### Table of mean nearest-neighbour distance and isotopically pure lattice thermal conductivity at 300 K for crystals that contain zinc

Calculations with PET-MAD-S 1.6 in UPET 0.3.1 give the mean nearest-neighbour distance and isotopically pure lattice thermal conductivity at 300 K of the 8 crystals that contain zinc shown in the table.

| crystal | structure | mean nearest-neighbour distance (Å) | lattice thermal conductivity at 300 K, single isotopes (W/(m K)) |
|---|---|---|---|
| ZnTlF3 | cubic perovskite | 2.23 | 2.1 |
| LiZnP | half-Heusler | 2.47 | 9.8 |
| Zn2TeSe | P-4m2 | 2.52 | 16.3 |
| LiZnN | half-Heusler | 2.11 | 19.0 |
| Zn2SO | Pmc2_1 | 2.07 | 19.2 |
| ZnCdO2 | P-4m2 | 2.03 | 21.9 |
| ZnBeS2 | R3m | 2.16 | 31.1 |
| MgZnO2 | P-6m2 | 2.00 | 31.6 |

Of all entries, Zn2TeSe has the largest mean nearest-neighbour distance (2.52 Å) and MgZnO2 the smallest (2.00 Å). A higher isotopically pure lattice thermal conductivity at 300 K mostly goes with a smaller mean nearest-neighbour distance in this table. The trend does not hold for every pair. Zn2TeSe has the higher isotopically pure lattice thermal conductivity at 300 K (16.3 W/(m K) against 2.1 W/(m K)), yet its mean nearest-neighbour distance is larger than that of ZnTlF3 (2.52 Å against 2.23 Å).